Table of longitudinal speed of sound and effective hole mass for crystals that contain oxygen

Calculations with LDA in GPAW give the longitudinal speed of sound and effective hole mass of the 10 crystals that contain oxygen shown in the table. The mean atomic mass column is derived from the formula of each crystal, not calculated.

| crystal | structure | longitudinal speed of sound (km/s) | hole mass (mₑ) | mean atomic mass (u) |
|---|---|---|---|---|
| Cu2O | Pn-3m | 4.849 | 0.3 | 47.70 |
| HfSnO3 | cubic perovskite | 6.066 | 0.4 | 69.04 |
| Ca2ZrPbO6 | P4/mmm | 6.695 | 0.8 | 47.46 |
| KScTi2O6 | Fm-3m | 9.227 | 1.0 | 27.58 |
| Ba2ZrTiO6 | Fm-3m | 7.238 | 1.1 | 50.97 |
| Ba2NbAlO6 | Fm-3m | 7.117 | 1.1 | 49.05 |
| BaSrZrTiO6 | F-43m | 7.468 | 1.2 | 46.00 |
| ScTaO4 | I-4m2 | 6.463 | 1.6 | 48.32 |
| YScTa2O8 | P2 | 4.439 | 1.8 | 51.98 |
| Mg2SiGeO6 | R3 | 8.981 | 2.1 | 24.53 |

As a rule, though not without exception, a crystal with a higher mean atomic mass has a lower longitudinal speed of sound. An exception: Ba2ZrTiO6 has a higher mean atomic mass than Cu2O (50.97 u and 47.70 u), but the longitudinal speed of sound of Ba2ZrTiO6, 7.238 km/s, is higher than that of Cu2O, 4.849 km/s.